Using r2SCAN in VASP, we computed the defect formation energy and maximum shift of a host atom of 11 hydrogen interstitials in crystals that contain oxygen. The table summarizes what came out.

```
crystal   crystal structure                            defect  defect formation energy (eV)  max. shift of a host atom (Å)
AgO                P4_2/mmc  H interstitial, cell of 33 atoms                         2.036                          0.077
PdO                P4_2/mmc  H interstitial, cell of 33 atoms                         0.377                          0.097
MgO               rock salt  H interstitial, cell of 33 atoms                         4.030                          0.108
GaInO3                  R3c  H interstitial, cell of 41 atoms                         1.691                          0.207
TiO2               P4_2/mnm  H interstitial, cell of 25 atoms                         0.490                          0.241
MgNiO2                 R-3m  H interstitial, cell of 29 atoms                         2.225                          0.256
IrO2                 rutile  H interstitial, cell of 25 atoms                         0.060                          0.290
Cu3AgO2                R-3m  H interstitial, cell of 25 atoms                         0.891                          0.420
Ta2O5                  Pbam  H interstitial, cell of 29 atoms                         1.270                          0.420
Bi2SeO2              I4/mmm  H interstitial, cell of 26 atoms                         1.395                          0.444
Ga2Si2O7               C2/m  H interstitial, cell of 34 atoms                         2.028                          0.892
```

There is no clear connection here between defect formation energy and maximum shift of a host atom. Of the crystals listed, the H interstitial in MgO has the highest defect formation energy (4.030 eV) and the H interstitial in IrO2 has the lowest defect formation energy (0.060 eV). Although the defect formation energy of the H interstitial in AgO (2.036 eV) almost matches that of the H interstitial in Ga2Si2O7 (2.028 eV), the maximum shift of a host atom does not: 0.077 Å against 0.892 Å. The defects are neutral, and their energies are for atoms exchanged with the pure elements.